## Computed density and formation energy for crystals that contain molybdenum

Here are 14 crystals that contain molybdenum, each with its density and formation energy as calculated using rev-vdW-DF2 in VASP.

| crystal | structure | density (g/cm³) | formation energy (eV/atom) |
|---|---|---|---|
| TaMoSe4 | P2/m | 7.79 | -0.624 |
| Nb2Mo2SeS7 | P3m1 | 5.00 | -1.059 |
| MoSnCl4 | P2/m | 4.18 | -0.803 |
| Mo2TeSeS2 | P3m1 | 6.32 | -0.707 |
| TiMoTe4 | C2/m | 6.98 | -0.384 |
| WMoSe3S | Pm | 7.63 | -0.713 |
| TiReMo2Te8 | Pmm2 | 7.87 | -0.269 |
| ReMoSn2Te8 | P3m1 | 7.58 | 0.034 |
| MoTeO6 | P2_1/m | 5.33 | -1.344 |
| WMoTe3S | P-3m1 | 8.22 | -0.296 |
| ReMo3S8 | P-6m2 | 5.70 | -0.874 |
| W3MoTeSe2S5 | Pm | 7.66 | -0.766 |
| PtMoTe2Se2 | Pm | 8.27 | -0.186 |
| MoTeSe | C2/m | 7.27 | -0.458 |

A higher formation energy tends to go with a higher density in this table. One pair that breaks the pattern is TiMoTe4 and W3MoTeSe2S5. Although TiMoTe4 has a higher formation energy (-0.384 eV/atom, compared with -0.766 eV/atom for W3MoTeSe2S5), its density is lower (6.98 g/cm³, compared with 7.66 g/cm³). Averaged over the 3 crystals that contain tungsten, the density is 7.84 g/cm³. For the others, it is 6.57 g/cm³. PtMoTe2Se2 has the highest density in the table, 8.27 g/cm³, and MoSnCl4 the lowest density, 4.18 g/cm³.